### Density and mean nearest-neighbour distance across crystals of the CsCl type

Using MACE at the MACE-MPA-0 level, we have calculated the density and mean nearest-neighbour distance of 13 crystals of the CsCl type, and the table below sets them side by side. The column for the mean atomic mass requires no calculation, as it is given by the formula of each crystal.

```
crystal	density (g/cm³)	mean nearest-neighbour distance (Å)	mean atomic mass (u)
HfTa	14.68	2.978	180
NiRu	10.62	2.532	80
HfV	10.50	2.867	115
VW	13.26	2.673	117
MnMo	9.47	2.581	75
VCr	6.86	2.530	51
ZrZn	7.01	2.888	78
GaBi	9.05	3.214	139
VCo	7.60	2.499	55
TiPd	7.92	2.759	77
HfSn	10.97	3.080	149
GaTe	6.68	3.170	99
NbAg	9.08	2.879	100
```

The density ranges from 6.68 g/cm³ for GaTe up to 14.68 g/cm³ for HfTa. The table suggests that the mean atomic mass generally follows the density: crystals whose density is higher mostly have a mean atomic mass that is higher too. Looking closely, NiRu and GaBi do not fit the pattern. The density is 10.62 g/cm³ for NiRu and 9.05 g/cm³ for GaBi, while the mean atomic mass is 80 u for NiRu and 139 u for GaBi, so the mean atomic mass of NiRu is lower. Although the atoms of GaBi are heavier, it is the less dense of the two, because they take up more room: 25.56 Å³ per atom against 12.49 Å³ for NiRu. Since density is the mean atomic mass divided by the volume per atom, this larger volume accounts for the result. The crystals MnMo and GaTe also go against the tendency. With 9.47 g/cm³ against 6.68 g/cm³, MnMo has the higher density of the two, but its mean atomic mass (75 u) is lower than the 99 u of GaTe. Density is the mean atomic mass over the volume per atom, so the heavier atoms of GaTe are outweighed by the space they fill. Each takes up 24.52 Å³, against 13.23 Å³ in MnMo, and this is why GaTe is the less dense crystal. Splitting the table into the 3 crystals that contain hafnium and those that do not, we find mean values of the density of 12.05 g/cm³ and 8.76 g/cm³ respectively.